## Minimum optical phonon frequency, mean nearest-neighbour distance, density and maximum zone-centre phonon frequency without LO shift of crystals of space group P6_3/mmc from calculation

The following table gives calculated values of minimum optical phonon frequency, mean nearest-neighbour distance, density and maximum zone-centre phonon frequency without LO shift for 6 crystals of space group P6_3/mmc. The calculations were carried out in UPET 0.3.1 at the PET-OMat-S level.

```
crystal  min. optical phonon at Γ (cm⁻¹)  mean nearest-neighbour distance (Å)  density (g/cm³)  max. phonon at Γ, no LO shift (cm⁻¹)
AlMo4C3                               46                               2.2111            7.716                                 638.4
Mn2Mo                                102                               2.4451            9.251                                 352.0
Co                                   103                               2.4771            9.021                                 258.4
HfCuSn                               -90                               2.7488           10.799                                 204.3
SrPtAs                                48                               2.7791            8.178                                 201.8
Li3Mg                                 72                               3.0418            0.932                                 322.8
```

The calculated mean nearest-neighbour distance reaches its largest value for Li3Mg, namely 3.0418 Å, and its smallest for AlMo4C3, namely 2.2111 Å. A general tendency emerges from the data, in that a lower maximum zone-centre phonon frequency without LO shift is usually found in crystals with a larger mean nearest-neighbour distance. An exception to the trend appears when Li3Mg is compared with HfCuSn. The mean nearest-neighbour distance of Li3Mg, 3.0418 Å, is larger than that of HfCuSn, 2.7488 Å, and still its maximum zone-centre phonon frequency without LO shift is higher, 322.8 cm⁻¹ against 204.3 cm⁻¹.

The phonon frequencies are listed in the table below, and any negative value in it is to be read as an imaginary frequency. An imaginary frequency indicates that the structure, as computed, is not stable in this form.